Calculated values of maximum atomic spin moment, defect formation energy, maximum gap near the Fermi level and maximum shift of a host atom follow for 12 sodium vacancies. Method: r2SCAN. Program: VASP.

```
crystal	crystal structure	defect	max. spin moment of an atom (μB)	defect formation energy (eV)	max. gap near the Fermi level (eV)	max. shift of a host atom (Å)
Na3BiO4	P2/c	Na vacancy (site 3 of 3), cell of 31 atoms	0.428	4.6	0.69	0.22
NaNO2	Imm2	Na vacancy, cell of 31 atoms	0.237	4.6	1.52	0.36
NaTi2BiO6	R3	Na vacancy, cell of 39 atoms	0.170	4.8	2.41	0.15
Na2TaNbO6	C2	Na vacancy (site 2 of 2), cell of 29 atoms	0.159	5.2	4.18	0.44
Na3BrCl2	I4/mmm	Na vacancy (next to 4 Br and 2 Cl), cell of 29 atoms	0.153	5.0	5.49	0.11
Na2Ti3Cl8	R3m	Na vacancy (site 1 of 2), cell of 25 atoms	0.139	1.5	0.38	0.05
Na2Sb4O11	R-3c	Na vacancy, cell of 33 atoms	0.126	5.8	1.56	0.07
Na2PtC2	P-3m1	Na vacancy, cell of 29 atoms	0.114	2.3	0.50	0.28
NaTlO2	R-3m	Na vacancy, cell of 27 atoms	0.090	4.4	1.07	0.13
Na4HgP2	R-3m	Na vacancy (10-fold site), cell of 27 atoms	0.068	2.0	1.22	0.37
KNaCl2	P4/mmm	Na vacancy, cell of 31 atoms	0.062	5.1	5.73	0.35
NaH	rock salt	Na vacancy, cell of 53 atoms	0.035	2.9	4.38	0.17
```

- The defect formation energy of the Na vacancy in Na2Sb4O11 is the highest in the set (5.8 eV). The defect formation energy of the Na vacancy in Na2Ti3Cl8 is the lowest (1.5 eV).
- The trend is positive. Crystals whose defect formation energy is higher usually show a larger maximum gap near the Fermi level.
- The Na vacancy in Na2Sb4O11 and the Na vacancy in Na3BrCl2 do not fit. With 5.8 eV against 5.0 eV, the Na vacancy in Na2Sb4O11 has the higher defect formation energy. Its maximum gap near the Fermi level, 1.56 eV, is nonetheless smaller than that of the Na vacancy in Na3BrCl2, 5.49 eV.
- The same kind of exception occurs for the Na vacancy in Na3BiO4 and the Na vacancy in NaH. The Na vacancy in Na3BiO4 has the higher defect formation energy, 4.6 eV compared with 2.9 eV. Its maximum gap near the Fermi level, however, is smaller, 0.69 eV compared with 4.38 eV.
- The 6 crystals that contain oxygen have a mean defect formation energy of 4.9 eV. The others average 3.1 eV.

Note on defects: neutral charge, with atoms exchanged with the pure elements.